## A table of maximum gap near the Fermi level and defect formation energy for sulfur interstitials

We calculated the maximum gap near the Fermi level and defect formation energy of 11 sulfur interstitials with PBE+D3(BJ). The calculations used VASP. The table gives the results.

```
crystal     crystal structure                                                                      defect  max. gap near the Fermi level (eV)  defect formation energy (eV)
BiSb3Te3S3                R3m                                            S interstitial, cell of 31 atoms                               0.384                         0.782
W4Se7S                   P3m1                                            S interstitial, cell of 37 atoms                               0.454                         1.598
WMo3S8                   Imm2                                            S interstitial, cell of 25 atoms                               0.484                         2.836
SnS2                CdI2 type    S interstitial, +1% biaxial strain in the (0001) plane, cell of 28 atoms                               0.522                         2.159
ZrTiS4                  P-3m1    S interstitial, +1% biaxial strain in the (0001) plane, cell of 25 atoms                               0.523                         0.905
W4SeS7                   P3m1                                            S interstitial, cell of 49 atoms                               0.541                         1.812
Ga8Te2Se5S                 Pm                                            S interstitial, cell of 33 atoms                               0.671                         1.174
WMoS4                   P-6m2    S interstitial, −3% biaxial strain in the (0001) plane, cell of 25 atoms                               0.674                         3.198
WS2                       R3m                                            S interstitial, cell of 37 atoms                               0.807                         5.556
Ga2SeS                    R3m                                            S interstitial, cell of 53 atoms                               1.013                         0.152
Al2SeS                  P-6m2  S interstitial, +1.5% biaxial strain in the (0001) plane, cell of 33 atoms                               1.174                        -1.048
```

Defect formation energy and maximum gap near the Fermi level vary without a clear pattern across the table. Only neutral defects are considered. The pure elements serve as the reservoirs for exchanged atoms.